Films with (100) faces that contain germanium: surface energy and mean nearest-neighbour distance

The surface energy and mean nearest-neighbour distance in this table came from SevenNet-0 calculations run in SevenNet 0.13.0, one for each of the 17 films with (100) faces that contain germanium.

| crystal | crystal structure | film | surface energy (J/m²) | mean nearest-neighbour distance (Å) |
|---|---|---|---|---|
| SiGeO4(100) | C2/m | 8.7 Å | 1.597 | 1.7709 |
| HfGeO4(100) | I-4m2 | 5.7 Å | 0.690 | 1.8730 |
| MgGeO3(100) | Pnma | 10.3 Å | 1.110 | 1.8955 |
| Si3Ge2C(100) | I-4m2 | 5.4 Å | 0.835 | 2.1298 |
| Ni2SiGe(100) | Pmn2_1 | 10.1 Å | 1.257 | 2.3058 |
| CoNiSiGe(100) | P2_1 | 13.7 Å | 0.927 | 2.3321 |
| FeNiSiGe(100) | P2_1 | 9.1 Å | 0.750 | 2.3411 |
| Co2SiGe(100) | P2_1 | 4.5 Å | 1.048 | 2.3447 |
| CoGe(100) | C2/m | 5.7 Å | 1.655 | 2.3655 |
| NiGe(100) | Pnma | 10.8 Å | 1.362 | 2.3916 |
| TiNiGe2(100) | Pmn2_1 | 3.9 Å | 1.020 | 2.4068 |
| LaFeGe3(100) | I4mm | 6.5 Å | 0.882 | 2.4985 |
| Cu2GeTe3(100) | Imm2 | 6.4 Å | 0.203 | 2.5457 |
| Zr2TaGe2(100) | P4/mbm | 10.4 Å | 2.185 | 2.7000 |
| ZrGe(100) | Pnma | 7.1 Å | 1.819 | 2.7040 |
| GeSn(100) | Fmmm | 8.2 Å | 0.268 | 2.7305 |
| ZrGeSb(100) | P4/nmm | 7.6 Å | 1.103 | 2.8210 |

We looked for a link between surface energy and mean nearest-neighbour distance and, for these crystals, did not find a clear one. MgGeO3(100) had a surface energy of 1.110 J/m² and ZrGeSb(100) one of 1.103 J/m², nearly equal, yet the mean nearest-neighbour distance of MgGeO3(100) was 1.8955 Å and that of ZrGeSb(100) was 2.8210 Å. For mean nearest-neighbour distance, the range ran from 1.7709 Å for SiGeO4(100) up to 2.8210 Å for ZrGeSb(100).